The following table contains the density of states near the Fermi level, net spin moment per atom, degree of spin polarisation near the Fermi level and Fermi velocity of 11 crystals that contain cobalt. These values were obtained by calculation with MS2, run in VASP. The structures used here had previously been relaxed with PBEsol.

| crystal | DOS within 0.2 eV of the Fermi level (states/eV per atom) | net moment per atom (μB) | degree of spin polarisation (%) | mean Fermi velocity (×10⁵ m/s) |
|---|---|---|---|---|
| InCoAu2 (P3m1) | 0.41 | 0.43 | 38.20 | 4.96 |
| CoCuAg2 (Pmm2) | 0.36 | 0.48 | 23.77 | 6.15 |
| AlCoNiPt (Pmmm) | 0.57 | 0.50 | 63.02 | 3.23 |
| CoHgSeO (P3m1) | 0.52 | 0.60 | 15.78 | 4.88 |
| CoNi2Cu (I-4m2) | 0.74 | 0.72 | 54.83 | 3.33 |
| CoNiCuPt (Pmmm) | 0.58 | 0.76 | 42.66 | 4.71 |
| CoNiPtRu (Pmmm) | 1.02 | 1.13 | 0.31 | 3.23 |
| FeCoNi2 (I-4m2) | 0.71 | 1.45 | 59.63 | 3.35 |
| FeCoNiPt (Pmmm) | 0.36 | 1.47 | 6.40 | 5.69 |
| MnCoNiPt (Pmmm) | 0.80 | 1.56 | 26.52 | 3.53 |
| FeCo (Cmmm) | 0.53 | 2.24 | 42.40 | 5.43 |

On the whole, where the density of states near the Fermi level was higher, the Fermi velocity was lower. One exception was MnCoNiPt, whose density of states near the Fermi level of 0.80 states/eV per atom was higher than the 0.57 states/eV per atom of AlCoNiPt, while its Fermi velocity, 3.53 ×10⁵ m/s, was higher than that of AlCoNiPt, 3.23 ×10⁵ m/s. For the 7 crystals in the table that contain nickel, the density of states near the Fermi level averaged 0.68 states/eV per atom. The remaining crystals averaged 0.46 states/eV per atom.